# Table of mean nearest-neighbour distance and surface energy for films with (10-10) faces

Calculations with PBEsol in GPAW 26.7.0 give the mean nearest-neighbour distance and surface energy for each of the 9 films with (10-10) faces in the table.

```
crystal          crystal structure    film  mean nearest-neighbour distance (Å)  surface energy (J/m²)
Y(10-10)                       hcp   9.3 Å                                3.414                   1.08
MgSn2Br6(10-10)              P-31m   6.2 Å                                2.694                   0.19
NiBi(10-10)              NiAs type   7.1 Å                                2.572                   0.89
Ag2F(10-10)              CdI2 type   5.1 Å                                2.362                   0.59
Ta2GaC(10-10)             P6_3/mmc  13.4 Å                                2.299                   3.11
WN(10-10)                NiAs type   7.3 Å                                2.113                   2.35
Si2GeC(10-10)               P6_3mc   5.9 Å                                2.015                   0.85
TiTaC2(10-10)                 R-3m   5.4 Å                                2.015                   4.19
SnO2(10-10)                 P3_121   7.6 Å                                1.965                   0.71
```

With 4.19 J/m², the surface energy of TiTaC2(10-10) is the highest in the table. The surface energy of MgSn2Br6(10-10), 0.19 J/m², is the lowest. Sorting the crystals by mean nearest-neighbour distance leaves the surface energy without any clear order, so the two appear unrelated in this set. A mean surface energy of 2.72 J/m² is found for the 3 crystals that contain carbon, against 0.97 J/m² for the remaining ones.